Table of elastic constant C11, density, elastic constant C33 and maximum zone-centre phonon frequency without LO shift for crystals of three elements

For 12 crystals of three elements we computed the elastic constant C11, density, elastic constant C33 and maximum zone-centre phonon frequency without LO shift with SevenNet-0 in SevenNet, and the results are collected in the table.

```
crystal,C11 (GPa),density (g/cm³),C33 (GPa),"max. phonon at Γ, no LO shift (cm⁻¹)"
LaAgTe2 (R-3m),45.3,6.606,41.90,109.0
MgHgBi (P4/nmm),47.8,9.036,56.57,190.4
Cd2AsCl (P3m1),51.4,4.458,26.17,201.0
YScTe2 (R-3m),92.4,5.873,63.81,201.4
LaCe2O3 (P-3m1),202.7,8.035,198.22,349.8
Ti2TaSi2 (P4/mbm),275.6,7.190,199.24,412.8
MgCuO2 (P-6m2),129.2,4.409,258.47,507.1
ZrW3C2 (P6_3/mmc),234.6,13.243,325.10,534.2
HfTaO4 (P-4m2),292.4,10.599,253.40,552.6
Ta2NbC3 (I4/mmm),472.4,12.005,615.33,596.7
Be4CdS5 (I-4m2),139.3,3.130,119.75,596.9
HfMo3N4 (P-3m1),452.3,10.253,809.52,710.2
```

The highest elastic constant C11 belongs to Ta2NbC3 (472.4 GPa), the lowest elastic constant C11 to LaAgTe2 (45.3 GPa). There is a tendency in the table: a higher elastic constant C33 mostly comes with a higher elastic constant C11. The tendency does not hold for MgCuO2 and LaCe2O3. The elastic constant C33 of MgCuO2 is higher, 258.47 GPa compared with 198.22 GPa, but its elastic constant C11, 129.2 GPa, is lower than that of LaCe2O3, 202.7 GPa. A further exception is ZrW3C2 compared with HfTaO4: ZrW3C2 has the higher elastic constant C33 (325.10 GPa against 253.40 GPa), yet its elastic constant C11 is lower (234.6 GPa against 292.4 GPa). For the 3 crystals that contain tantalum, the elastic constant C11 averages 346.8 GPa, compared with 155.0 GPa for all the others.